Using the unnamed code at the HSE06 level, we calculated the volume per atom and maximum zone-centre phonon frequency without LO shift of 9 crystals of two elements. The results are tabulated below.

```
crystal,volume per atom (Å³),"max. phonon at Γ, no LO shift (cm⁻¹)"
InAg5 (P-62m),18.3,153
PtRh3 (Cu3Au type),13.9,233
NbMo (CsCl type),16.4,262
AuSn (NiAs type),23.0,158
PbS (rock salt),26.6,36
InPd5 (P-62m),15.7,205
Li2O (antifluorite),7.9,542
CdS (wurtzite),25.5,296
GeO2 (rutile),9.3,866
```

The highest maximum zone-centre phonon frequency without LO shift in the table belongs to GeO2, at 866 cm⁻¹, and the lowest to PbS, at 36 cm⁻¹. Sorting the table by volume per atom shows the maximum zone-centre phonon frequency without LO shift generally decreasing, with some exceptions. Compare CdS with InPd5: the former has the larger volume per atom, at 25.5 Å³ against 15.7 Å³, but its maximum zone-centre phonon frequency without LO shift of 296 cm⁻¹ is higher than the 205 cm⁻¹ of InPd5.